Calculations with LDA in GPAW 26.7.0 yield the minimum direct gaps of 12 crystals that contain molybdenum, which the table collects. The geometries come from an earlier relaxation with rev-vdW-DF2. The column of mean atomic mass follows from the chemical formula and was not calculated.

| crystal | mean atomic mass (u) | minimum direct gap (eV) |
|---|---|---|
| WMoO6 (Pmc2_1) | 46.97 | 2.2 |
| W3MoTe3Se5 (P3m1) | 118.76 | 0.6 |
| Mo2SeS3 (P3m1) | 61.18 | 1.3 |
| MoBr2O2 (Cc) | 57.55 | 0.9 |
| MoSiH4N2 (Amm2) | 19.51 | 1.5 |
| CdMoTeO6 (P-42_1m) | 47.99 | 3.1 |
| Mo2Te3Se (P-6m2) | 108.95 | 0.6 |
| WMo2Te6 (P3m1) | 126.82 | 1.0 |
| WMo3Te2Se6 (P3m1) | 100.06 | 1.0 |
| WMoSe3S (P3m1) | 91.46 | 1.0 |
| WMo3Se8 (P-6m2) | 91.95 | 1.3 |
| W3MoSe8 (P-6m2) | 106.60 | 1.2 |

Taking the 3 crystals that contain oxygen as a group, their mean minimum direct gap is 2.1 eV, against 1.1 eV for all others. On the whole, a higher mean atomic mass goes with a smaller minimum direct gap. W3MoSe8 and MoBr2O2 go against this tendency: W3MoSe8 has the higher mean atomic mass of the two (106.60 u against 57.55 u), yet its minimum direct gap, 1.2 eV, is larger than that of MoBr2O2, 0.9 eV.